Crystals of space group Fm-3m that contain tin: band gap, bulk modulus, Young's modulus and Poisson's ratio

The table below lists the calculated band gap, bulk modulus, Young's modulus and Poisson's ratio of 9 crystals of space group Fm-3m that contain tin. All values were obtained with r2SCAN in VASP 6.6.1.

| crystal | band gap (eV) | bulk modulus (GPa) | Young's modulus (GPa) | Poisson's ratio |
|---|---|---|---|---|
| Cs2SnI6 | 0.5 | 10 | 13.85 | 0.273 |
| Cs2SnCl6 | 3.2 | 12 | 16.39 | 0.270 |
| K2SnCl6 | 3.0 | 17 | 22.25 | 0.279 |
| Ba6GeSnO2 | 0.0 | 41 | 68.48 | 0.224 |
| Ca6SiSnN2 | 0.0 | 60 | 97.55 | 0.229 |
| Ti6AlSnC2 | 0.0 | 160 | 192.71 | 0.300 |
| MnNi6Sn | 0.0 | 181 | 221.62 | 0.296 |
| BaCaSn2O6 | 2.0 | 165 | 250.34 | 0.247 |
| Sr2TiSnO6 | 3.6 | 177 | 265.39 | 0.249 |

Within this set, band gap and bulk modulus vary without an evident link.

Whether all of these crystals can be prepared is not something these calculations can settle, and several of them have so far existed only in theory.